Using MACE and MACE-MPA-0, we calculated the defect formation energy and maximum shift of a host atom of 10 antimony vacancies, and the table that follows lists them for each crystal.

| crystal | crystal structure | defect | defect formation energy (eV) | max. shift of a host atom (Å) |
|---|---|---|---|---|
| Zr4GeSb7 | Pm | Sb vacancy (site 2 of 7), cell of 23 atoms | 2.089 | 0.17 |
| Pa3Sb4 | I-43d | Sb vacancy, cell of 27 atoms | 2.670 | 0.31 |
| Mg3Sb2 | P-3m1 | Sb vacancy, cell of 29 atoms | 2.110 | 0.42 |
| GeSb2Te4 | – | Sb vacancy (site 1 of 2), sheet, cell of 27 atoms | 0.727 | 0.43 |
| Al5Sb2P3 | I-4m2 | Sb vacancy, cell of 29 atoms | 2.379 | 0.54 |
| Ga2InSbAs2 | P3m1 | Sb vacancy, cell of 23 atoms | 2.161 | 0.63 |
| Al2SbAs | P3m1 | Sb vacancy, cell of 35 atoms | 2.475 | 0.64 |
| Al3Sb2As | P-4m2 | Sb vacancy (site 3 of 3), cell of 23 atoms | 2.975 | 1.06 |
| Al3In4Sb7 | Cm | Sb vacancy (site 3 of 7), cell of 41 atoms | 2.245 | 3.00 |
| GaBSb2 | R3m | Sb vacancy (next to 3 B and 1 Ga), cell of 27 atoms | 0.412 | 3.09 |

The defect formation energy ranges from 0.412 eV for the Sb vacancy in GaBSb2 up to 2.975 eV for the Sb vacancy in Al3Sb2As. Knowing the maximum shift of a host atom of a crystal here tells you little about its defect formation energy, since the two show no clear connection. If we split the table into the 4 crystals that contain aluminium and the remaining ones, the mean defect formation energy is 2.518 eV for the first group and 1.695 eV for the second. We treat every defect as neutral and compute its energy for atoms exchanged with the pure elements.